This table gives calculated band gap and effective electron mass for 10 crystals of three elements. The method is SCAN, and the calculations were done in VASP. Before these calculations, the structures had been relaxed with r2SCAN. The mean atomic mass is given for reference. It is derived from the formula, not computed.

```json
[
  {"crystal": "Cd3SeS2", "structure": "Cm", "band gap (eV)": 1.24, "mean atomic mass (u)": 80.1, "electron mass (mₑ)": 0.127},
  {"crystal": "Sn9Pb3O16", "structure": "C222", "band gap (eV)": 0.41, "mean atomic mass (u)": 69.5, "electron mass (mₑ)": 0.294},
  {"crystal": "AlIn7P8", "structure": "P-42m", "band gap (eV)": 1.25, "mean atomic mass (u)": 67.4, "electron mass (mₑ)": 0.092},
  {"crystal": "Hf3SnO8", "structure": "Cmmm", "band gap (eV)": 2.64, "mean atomic mass (u)": 65.2, "electron mass (mₑ)": 0.659},
  {"crystal": "BaSnO3", "structure": "I4/m", "band gap (eV)": 2.00, "mean atomic mass (u)": 60.8, "electron mass (mₑ)": 0.383},
  {"crystal": "HfGeO4", "structure": "P-4m2", "band gap (eV)": 1.65, "mean atomic mass (u)": 52.5, "electron mass (mₑ)": 0.284},
  {"crystal": "Ge2SnN4", "structure": "P2_1/m", "band gap (eV)": 1.54, "mean atomic mass (u)": 45.7, "electron mass (mₑ)": 0.196},
  {"crystal": "SnSiO4", "structure": "Ima2", "band gap (eV)": 3.06, "mean atomic mass (u)": 35.1, "electron mass (mₑ)": 0.719},
  {"crystal": "Ca2GeO4", "structure": "Pbam", "band gap (eV)": 3.31, "mean atomic mass (u)": 31.0, "electron mass (mₑ)": 0.399},
  {"crystal": "Si3Ge3N8", "structure": "Pm", "band gap (eV)": 3.76, "mean atomic mass (u)": 29.6, "electron mass (mₑ)": 0.357}
]
```

There is a broad trend in the table. A larger band gap tends to go with a larger effective electron mass, though not in every case. Compare Si3Ge3N8 with Hf3SnO8. With 3.76 eV against 2.64 eV, Si3Ge3N8 has the larger band gap. Its effective electron mass, however, is smaller, at 0.357 mₑ against 0.659 mₑ. The mean effective electron mass is 0.456 mₑ for the 6 crystals that contain oxygen and 0.193 mₑ for all others. SnSiO4 has the largest effective electron mass in the table, 0.719 mₑ. The smallest effective electron mass belongs to AlIn7P8, at 0.092 mₑ.